Volume per atom and density of crystals of three elements from calculation

Calculations with the unnamed code at the r2SCAN level yielded the volume per atom and density reported below for 10 crystals of three elements. Unlike the other columns, the mean atomic mass was obtained from the formula rather than from the calculations.

| crystal | mean atomic mass (u) | volume per atom (Å³) | density (g/cm³) |
|---|---|---|---|
| Li3PO4 (Pnma) | 14.5 | 9.75 | 2.5 |
| MgSiO3 (C2/m) | 20.1 | 9.97 | 3.3 |
| ZrTiSi (Cmcm) | 55.7 | 17.81 | 5.2 |
| SrRu2O6 (P-31m) | 42.9 | 13.59 | 5.2 |
| Sb2Te2S (P2_1/m) | 106.2 | 32.54 | 5.4 |
| TiNbO4 (P-4m2) | 34.1 | 10.29 | 5.5 |
| LaLuF6 (P2/m) | 53.5 | 15.77 | 5.6 |
| ZrSn3O8 (I-42m) | 47.9 | 11.44 | 7.0 |
| KIn9Co2 (P6/mmm) | 99.2 | 23.41 | 7.0 |
| Hf3AlC (Cmcm) | 114.9 | 17.29 | 11.0 |

Of all entries, Sb2Te2S shows the largest volume per atom, 32.54 Å³, and Li3PO4 the smallest, 9.75 Å³. Across the table, the volume per atom generally follows the mean atomic mass: where the mean atomic mass is higher, the volume per atom is usually larger too. Not all pairs follow the trend. For Hf3AlC, the mean atomic mass is higher than for KIn9Co2 (114.9 u against 99.2 u), while the volume per atom of Hf3AlC (17.29 Å³) is smaller than that of KIn9Co2 (23.41 Å³).